Here I collect 7 sheets that contain sulfur together with their layer spacing and minimum direct gap. All values come from my own vdW-DF-C09 calculations in SIESTA 5.4.2.

| crystal | form | layer spacing (Å) | minimum direct gap (eV) |
|---|---|---|---|
| GeS | 3 layers | 5.22 | 1.355 |
| InS | 3 layers | 8.05 | 1.218 |
| MoSeS | parallel, S over Mo | 6.20 | 1.212 |
| ZrSeS | 2 layers | 5.90 | 1.084 |
| YBi2SbS6 | 2 layers | 9.01 | 0.959 |
| GaS | 2 layers | 7.70 | 2.172 |
| ZrHf2S6 | 2 layers | 5.71 | 1.050 |

- If we sort the table by minimum direct gap, YBi2SbS6 comes at one end with 0.959 eV and GaS at the other with 2.172 eV.
- If there is a connection between minimum direct gap and layer spacing in these crystals, the table does not show it clearly.
- I would single out InS and MoSeS: close in minimum direct gap (1.218 eV, 1.212 eV), clearly apart in layer spacing (8.05 Å, 6.20 Å).